# Outward shift of the neighbours and maximum shift of a host atom of niobium vacancies

This table covers 8 niobium vacancies and gives outward shift of the neighbours and maximum shift of a host atom for each. The values come from PBE calculations run in VASP 6.6.1.

| crystal | crystal structure | defect | mean outward shift of neighbours (Å) | max. shift of a host atom (Å) |
|---|---|---|---|---|
| TiNbO4 | I-4m2 | Nb vacancy, cell of 29 atoms | 0.2 | 0.350 |
| NbH2 | fluorite | Nb vacancy, cell of 47 atoms | 0.0 | 0.035 |
| NbCr2 | cubic Laves | Nb vacancy, cell of 23 atoms | 0.0 | 0.084 |
| Nb | bcc | Nb vacancy, cell of 31 atoms | −0.1 | 0.138 |
| KNbO3 | R3m | Nb vacancy, cell of 34 atoms | 0.3 | 0.527 |
| ZrHfNb2O8 | P422 | Nb vacancy, cell of 23 atoms | 0.5 | 0.573 |
| NbO2 | – | Nb vacancy, sheet, cell of 35 atoms | 0.4 | 1.290 |
| TaNbC | P3m1 | Nb vacancy, cell of 26 atoms | 0.1 | 0.080 |

Outward shift of the neighbours and maximum shift of a host atom go together, as a rule. A larger outward shift of the neighbours mostly comes with a larger maximum shift of a host atom. Compare the Nb vacancy in TaNbC with the Nb vacancy in Nb. The outward shift of the neighbours is 0.1 Å for the Nb vacancy in TaNbC and −0.1 Å for the Nb vacancy in Nb. The maximum shift of a host atom is 0.080 Å and 0.138 Å. So the Nb vacancy in TaNbC has the larger outward shift of the neighbours and yet the smaller maximum shift of a host atom. The outward shift of the neighbours of the Nb vacancy in ZrHfNb2O8 is the largest here, at 0.5 Å. That of the Nb vacancy in Nb is the smallest, at −0.1 Å. Split the table. The 4 crystals that contain oxygen average 0.3 Å in outward shift of the neighbours, the remaining ones 0.0 Å.